# Calculated density and effective hole mass for a set of crystals of space group P2_1/c that contain oxygen

Below are r2SCAN values of density and effective hole mass for 9 crystals of space group P2_1/c that contain oxygen, obtained with VASP 6.6.1.

| crystal | density (g/cm³) | hole mass (mₑ) |
|---|---|---|
| ScTaO4 | 6.7 | 2.52 |
| HfO2 | 10.2 | 2.51 |
| LiCO2 | 2.3 | 1.77 |
| TiGeO4 | 5.2 | 1.65 |
| NbAlO4 | 5.4 | 1.58 |
| Sn2O3 | 6.7 | 1.44 |
| LuYAl2O6 | 5.7 | 1.25 |
| YScAl2O6 | 4.1 | 1.25 |
| Bi2O3 | 9.3 | 1.19 |

Sorting by density reveals no consistent pattern in the effective hole mass. The density ranges from 2.3 g/cm³ for LiCO2 to 10.2 g/cm³ for HfO2.